Here we summarize PBEsol calculations in VASP of the minimum direct gap, density and mean nearest-neighbour distance for 12 crystals that contain aluminium.

```
crystal       structure  minimum direct gap (eV)  density (g/cm³)  mean nearest-neighbour distance (Å)
AlInCdTe4           I-4                    1.183             5.51                                 2.69
Al5Sb3Te3          Pmm2                    0.812             4.37                                 2.63
AlGaIn2As2P2       Pmm2                    0.648             4.66                                 2.45
Al2Ga4AsP5           Cm                    1.318             3.78                                 2.36
AlP            P4_2/mnm                    1.742             2.24                                 2.35
Al2Ga2Bi2S9        Pbam                    1.207             4.37                                 2.33
Cs2LiAlH6         Fm-3m                    2.653             3.54                                 2.09
KAl4IO6          P6/mmm                    1.780             2.54                                 2.00
ScAl3N4           P-43m                    3.618             3.32                                 1.93
Na2LiAlH6         Fm-3m                    2.626             1.48                                 1.93
Al7GaN8            P3m1                    3.471             3.64                                 1.90
Al2B3N5              Cm                    2.977             2.96                                 1.56
```

The minimum direct gap spans from 0.648 eV for AlGaIn2As2P2 to 3.618 eV for ScAl3N4. In general, crystals with a larger minimum direct gap have a smaller mean nearest-neighbour distance, although the relation is only approximate. The trend does not hold for AlInCdTe4 and AlGaIn2As2P2. With 1.183 eV against 0.648 eV, AlInCdTe4 has the larger minimum direct gap, and still its mean nearest-neighbour distance, at 2.69 Å, is larger than that of AlGaIn2As2P2, at 2.45 Å. Averaged over the 3 crystals that contain nitrogen, the minimum direct gap is 3.355 eV. For the rest of the table it is 1.552 eV.